The table lists longitudinal speed of sound and transverse speed of sound for 17 crystals of space group C2/m. All values were calculated with SevenNet-l3i5 in SevenNet.

```
crystal       longitudinal speed of sound (km/s)  transverse speed of sound (km/s)
TiV3O8                                     8.723                             4.412
NaLiAl2O4                                  8.652                             5.078
Sc2AlGaInN5                                7.445                             3.880
Hf2SiGeO8                                  7.101                             3.959
TaNbC2                                     6.952                             3.855
Ca2ZrTeO6                                  6.808                             3.606
Mn4FeNiB4                                  6.532                             3.408
Al2GaInCu4O8                               6.439                             3.214
Y3GaCu4O8                                  5.574                             2.554
Zn2Cd5O7                                   5.011                             2.369
NiPt2Ir2                                   4.263                             2.079
Co2NiSn2S2                                 4.104                             2.033
CuIr                                       4.012                             1.519
HfSi3Se8                                   3.830                             2.149
TaReSi2Pb2                                 3.795                             1.790
Ta2Br                                      3.686                             1.274
GePb5Se2S4                                 3.444                             1.868
```

Where the transverse speed of sound is higher, the longitudinal speed of sound is usually higher as well. Compare HfSi3Se8 (transverse speed of sound 2.149 km/s, longitudinal speed of sound 3.830 km/s) with Co2NiSn2S2 (transverse speed of sound 2.033 km/s, longitudinal speed of sound 4.104 km/s). HfSi3Se8 has the higher transverse speed of sound, yet the lower longitudinal speed of sound. Another exception is given by GePb5Se2S4 and CuIr. The transverse speed of sound of GePb5Se2S4 is higher, at 1.868 km/s against 1.519 km/s, but its longitudinal speed of sound of 3.444 km/s is lower than that of CuIr, which is 4.012 km/s.